## Calculated volume per atom and density of crystals of three elements

The following table summarises volume per atom and density for 7 crystals of three elements. The values were computed in the unnamed code at the r2SCAN level. The column of mean atomic mass is derived from the chemical formula alone.

```
crystal  structure  mean atomic mass (u)  volume per atom (Å³)  density (g/cm³)
TiSiO4      P4_122                 23.32                  20.3              1.9
CrReO6      P4/mmm                 41.77                  12.4              5.6
FeNiCl4       Cmmm                 42.72                  19.8              3.6
Zn7CdO8       Amm2                 43.63                  12.3              5.9
SrHgCl3        R3c                 78.91                  31.4              4.2
Ta6VC7        Immm                 87.19                  10.9             13.3
AlInPt5     P4/mmm                159.60                  16.3             16.3
```

- On the whole, the density is lower where the volume per atom is larger, although the tendency is not strict.
- An exception is seen for AlInPt5 and Zn7CdO8: AlInPt5 has the larger volume per atom of the two (16.3 Å³ against 12.3 Å³), yet its density is higher (16.3 g/cm³ against 5.9 g/cm³).
- The mean atomic mass is 159.60 u for AlInPt5 and 43.63 u for Zn7CdO8. This difference is why AlInPt5 is denser although its volume per atom is larger: density is mean atomic mass divided by volume per atom.
- The volume per atom is largest for SrHgCl3, with 31.4 Å³, and smallest for Ta6VC7, with 10.9 Å³.